## Table of surface energy, mean nearest-neighbour distance and work function for films that contain oxygen

We ran LDA calculations in SIESTA for 9 films that contain oxygen. The table shows the resulting surface energy, mean nearest-neighbour distance and work function.

| crystal | crystal structure | film | surface energy (J/m²) | mean nearest-neighbour distance (Å) | work function (eV) |
|---|---|---|---|---|---|
| BaHfO2(11-20) | R3m | 7.3 Å | 0.37 | 2.113 | 1.4 |
| SrZrO2(11-20) | R3m | 3.6 Å | 0.71 | 2.126 | 1.5 |
| Ca2CuO3(001) | Immm | 18.1 Å | 1.13 | 2.029 | 2.7 |
| CuO(101) | P4_2/mmc | 10.1 Å | 1.14 | 1.859 | 5.8 |
| IrWO4(010) | Cmmm | 13.4 Å | 1.40 | 1.941 | 4.9 |
| WO2(100) | rutile | 4.9 Å | 2.48 | 1.927 | 6.3 |
| TiO(10-10) | P-62m | 7.1 Å | 2.58 | 1.994 | 3.2 |
| NbO(110) | Pm-3m | 6.9 Å | 3.13 | 1.978 | 2.8 |
| IrO2(001) | rutile | 4.8 Å | 3.51 | 1.885 | 4.6 |

Where the mean nearest-neighbour distance is larger, the work function is usually smaller. An example against the trend: SrZrO2(11-20) has a mean nearest-neighbour distance of 2.126 Å, BaHfO2(11-20) one of 2.113 Å. The work function of SrZrO2(11-20) is 1.5 eV, which is larger than 1.4 eV for BaHfO2(11-20).